Calculated minimum direct gaps of crystals that contain chlorine

Calculations with r2SCAN, run in VASP, supplied the minimum direct gaps of the 20 crystals that contain chlorine collected in the table below. The crystal structures used here had previously been brought to equilibrium with PBEsol. One column stands apart: the mean atomic mass is read off the formula, not obtained from the calculations.

<table>
<tr><th>crystal</th><th>structure</th><th>minimum direct gap (eV)</th><th>mean atomic mass (u)</th></tr>
<tr><td>Cs2Pb2I3Cl3</td><td>P-4m2</td><td>1.9</td><td>116.7</td></tr>
<tr><td>Cs4PCl</td><td>P-6m2</td><td>1.0</td><td>99.7</td></tr>
<tr><td>Cs2Ge2I3Cl3</td><td>P-4m2</td><td>0.5</td><td>89.8</td></tr>
<tr><td>BiClO</td><td>P4/nmm</td><td>3.4</td><td>86.8</td></tr>
<tr><td>Cs2SnPbCl6</td><td>P4/m</td><td>1.7</td><td>80.4</td></tr>
<tr><td>Ag5BiS4Cl2</td><td>Amm2</td><td>0.2</td><td>79.0</td></tr>
<tr><td>Cs2Sn2BrCl5</td><td>Cmmm</td><td>0.7</td><td>76.0</td></tr>
<tr><td>LuCuNCl</td><td>P3m1</td><td>2.6</td><td>72.0</td></tr>
<tr><td>Cs2LiBiCl6</td><td>P4/mmm</td><td>1.7</td><td>69.4</td></tr>
<tr><td>Ag4BN2Cl</td><td>P4/mmm</td><td>0.5</td><td>63.2</td></tr>
<tr><td>Cs2GeCl6</td><td>Fm-3m</td><td>2.6</td><td>61.2</td></tr>
<tr><td>IClO</td><td>R-3</td><td>1.7</td><td>59.4</td></tr>
<tr><td>Rb2YCuCl6</td><td>Fm-3m</td><td>3.0</td><td>53.6</td></tr>
<tr><td>K3Sb2Cl9</td><td>P321</td><td>2.9</td><td>48.6</td></tr>
<tr><td>LiAgCl2</td><td>R-3m</td><td>3.7</td><td>46.4</td></tr>
<tr><td>CsClO3</td><td>Pnma</td><td>6.1</td><td>43.3</td></tr>
<tr><td>TiZnCl6</td><td>R-3</td><td>2.3</td><td>40.7</td></tr>
<tr><td>Li2CuCl3</td><td>P-3m1</td><td>3.2</td><td>30.6</td></tr>
<tr><td>NaMgHCl2</td><td>P2/m</td><td>5.3</td><td>23.8</td></tr>
<tr><td>NaClO4</td><td>Cmcm</td><td>6.6</td><td>20.4</td></tr>
</table>

In most cases, the crystals with the higher mean atomic mass turn out to be the ones with the smaller minimum direct gap. BiClO and IClO go against the tendency: BiClO has the higher mean atomic mass of the two (86.8 u against 59.4 u), while its minimum direct gap is larger (3.4 eV against 1.7 eV).

Ag5BiS4Cl2 has the smallest minimum direct gap in the table (0.2 eV), and NaClO4 the largest (6.6 eV). Taken as a group, the 4 crystals that contain oxygen reach an average minimum direct gap of 4.5 eV, whereas the rest average 2.1 eV.